For each of 6 crystals of space group I4mm that contain phosphorus, formation energy and lattice parameter c are given. These were obtained with PBE, run in SIESTA. These calculations do not establish that every crystal listed can be made. Some of them exist only on paper.

```
crystal    formation energy (eV/atom)  c (Å)
KYZn6P5                        −0.356  32.80
NaYZn6P5                       −0.312  32.16
LiYZn6P5                       −0.287  32.05
AlIn4As4P                      −0.071  29.36
GaIn4As4P                      −0.025  28.43
In4BAs4P                        0.191  28.66
```

A tendency is seen: as the formation energy rises, the lattice parameter c mostly falls. The trend is not followed by In4BAs4P and GaIn4As4P. The formation energy of In4BAs4P is higher (0.191 eV/atom, against −0.025 eV/atom for GaIn4As4P), while the lattice parameter c of In4BAs4P, at 28.66 Å, is larger than the 28.43 Å of GaIn4As4P. A mean lattice parameter c of 28.82 Å is found for the 3 crystals that contain indium, against 32.34 Å for the rest. For the series LiYZn6P5 32.05 Å, NaYZn6P5 32.16 Å, KYZn6P5 32.80 Å, one element is replaced by the next heavier member of its group each time. The lattice parameter c rises at every step.